Using the unnamed code at the PBEsol level, the c-axis Drude plasma energy, Young's modulus and phonon-limited resistivity at 300 K were obtained for 11 crystals that contain titanium. They are listed below.

| crystal | c-axis Drude plasma energy (eV) | Young's modulus (GPa) | resistivity from phonons at 300 K (μΩ cm) |
|---|---|---|---|
| HfTi2C2N (P-3m1) | 4.8 | 480.0 | 14.80 |
| Hf2TiCN2 (P3m1) | 5.4 | 444.5 | 16.98 |
| TiTaW2 (P4mm) | 5.9 | 201.4 | 17.02 |
| Ti3AlCu2 (P4/mmm) | 3.4 | 145.4 | 28.68 |
| TiTaRe2 (P4mm) | 5.5 | 295.1 | 8.78 |
| TiNbMoC2 (R3m) | 4.1 | 349.2 | 20.32 |
| TiMo2 (CdI2 type) | 6.3 | 195.6 | 14.60 |
| ZrTiC2 (P4/mmm) | 3.4 | 422.8 | 20.80 |
| TiNbC2 (P-3m1) | 4.1 | 399.8 | 44.69 |
| TiAlWMo (P4mm) | 2.2 | 247.0 | 27.11 |
| TiMoGe2 (P4mm) | 2.9 | 231.8 | 15.26 |

The Young's modulus and the phonon-limited resistivity at 300 K appear unrelated for these crystals. The 5 crystals that contain carbon have a mean Young's modulus of 419.3 GPa. The others average 219.4 GPa. The extremes of Young's modulus are HfTi2C2N with 480.0 GPa and Ti3AlCu2 with 145.4 GPa.

These results say nothing about whether every crystal listed can actually be made. Some of them exist only on paper.